Listed below are the transverse speed of sound, elastic constant C13, density of states near the Fermi level and basal-plane Drude plasma energy of 11 crystals of space group P4/nmm. All values were calculated with PBEsol in VASP 6.6.1.

```json
[
  {"crystal": "NiPtGe", "transverse speed of sound (km/s)": 1.7, "C13 (GPa)": 167.95, "DOS within 0.2 eV of the Fermi level (states/eV per atom)": 0.157, "basal-plane Drude plasma energy (eV)": 3.6},
  {"crystal": "ScHfAl", "transverse speed of sound (km/s)": 1.9, "C13 (GPa)": 47.60, "DOS within 0.2 eV of the Fermi level (states/eV per atom)": 0.891, "basal-plane Drude plasma energy (eV)": 2.9},
  {"crystal": "LaRuC", "transverse speed of sound (km/s)": 2.2, "C13 (GPa)": 36.46, "DOS within 0.2 eV of the Fermi level (states/eV per atom)": 0.937, "basal-plane Drude plasma energy (eV)": 3.5},
  {"crystal": "TaNi", "transverse speed of sound (km/s)": 2.5, "C13 (GPa)": 181.75, "DOS within 0.2 eV of the Fermi level (states/eV per atom)": 0.545, "basal-plane Drude plasma energy (eV)": 5.2},
  {"crystal": "V2Pd", "transverse speed of sound (km/s)": 2.5, "C13 (GPa)": 173.20, "DOS within 0.2 eV of the Fermi level (states/eV per atom)": 0.877, "basal-plane Drude plasma energy (eV)": 5.2},
  {"crystal": "TiCuW", "transverse speed of sound (km/s)": 2.8, "C13 (GPa)": 130.08, "DOS within 0.2 eV of the Fermi level (states/eV per atom)": 0.510, "basal-plane Drude plasma energy (eV)": 4.9},
  {"crystal": "NaAlSi", "transverse speed of sound (km/s)": 3.1, "C13 (GPa)": 20.02, "DOS within 0.2 eV of the Fermi level (states/eV per atom)": 0.140, "basal-plane Drude plasma energy (eV)": 2.4},
  {"crystal": "TiCuMo", "transverse speed of sound (km/s)": 3.2, "C13 (GPa)": 118.70, "DOS within 0.2 eV of the Fermi level (states/eV per atom)": 0.525, "basal-plane Drude plasma energy (eV)": 5.0},
  {"crystal": "LiAlSi", "transverse speed of sound (km/s)": 3.4, "C13 (GPa)": 20.43, "DOS within 0.2 eV of the Fermi level (states/eV per atom)": 0.173, "basal-plane Drude plasma energy (eV)": 2.7},
  {"crystal": "TaRuN", "transverse speed of sound (km/s)": 3.5, "C13 (GPa)": 195.43, "DOS within 0.2 eV of the Fermi level (states/eV per atom)": 0.717, "basal-plane Drude plasma energy (eV)": 6.3},
  {"crystal": "MoSiGe", "transverse speed of sound (km/s)": 4.6, "C13 (GPa)": 92.38, "DOS within 0.2 eV of the Fermi level (states/eV per atom)": 0.130, "basal-plane Drude plasma energy (eV)": 2.1}
]
```

The crystals with a higher basal-plane Drude plasma energy mostly also have a higher elastic constant C13. One exception is LaRuC, whose basal-plane Drude plasma energy (3.5 eV) is higher than that of MoSiGe (2.1 eV) while its elastic constant C13 (36.46 GPa) is lower than that of MoSiGe (92.38 GPa). The same holds for TiCuMo and NiPtGe: although the basal-plane Drude plasma energy of TiCuMo (5.0 eV) is higher than that of NiPtGe (3.6 eV), the elastic constant C13 of TiCuMo (118.70 GPa) is lower than that of NiPtGe (167.95 GPa). The mean basal-plane Drude plasma energy is 2.4 eV for the 3 crystals that contain silicon and 4.6 eV for the others. TaRuN has the highest basal-plane Drude plasma energy in the table (6.3 eV), and MoSiGe has the lowest basal-plane Drude plasma energy (2.1 eV).